Table: effective electron mass, mean nearest-neighbour distance and minimum direct gap for crystals that contain gallium

For 7 crystals that contain gallium, the effective electron mass, mean nearest-neighbour distance and minimum direct gap were computed with r2SCAN in VASP 6.6.1. The table shows them.

| crystal | electron mass (mₑ) | mean nearest-neighbour distance (Å) | minimum direct gap (eV) |
|---|---|---|---|
| YGaO3 (R3c) | 0.465 | 2.0066 | 4.70 |
| GaInCdS4 (P222) | 0.217 | 2.3563 | 2.00 |
| Ga4InAs5 (I-4) | 0.041 | 2.4725 | 0.72 |
| LaGaO3 (R-3c) | 0.486 | 2.0676 | 4.53 |
| Ga5As2P3 (R3m) | 0.202 | 2.3813 | 1.48 |
| Sr2GaSbO6 (Fm-3m) | 0.223 | 2.1340 | 1.81 |
| La2AlGaO6 (R-3) | 1.196 | 2.0212 | 4.85 |

Ga4InAs5 has the largest mean nearest-neighbour distance in the table (2.4725 Å). The smallest mean nearest-neighbour distance belongs to YGaO3 (2.0066 Å). As a tendency, a larger minimum direct gap goes with a smaller mean nearest-neighbour distance. Not every pair follows the tendency. GaInCdS4 has a larger minimum direct gap than Sr2GaSbO6 (2.00 eV against 1.81 eV), yet its mean nearest-neighbour distance of 2.3563 Å is larger than the 2.1340 Å of Sr2GaSbO6. Calculations of this kind do not show whether all of these crystals can be made, and some of them exist only on paper.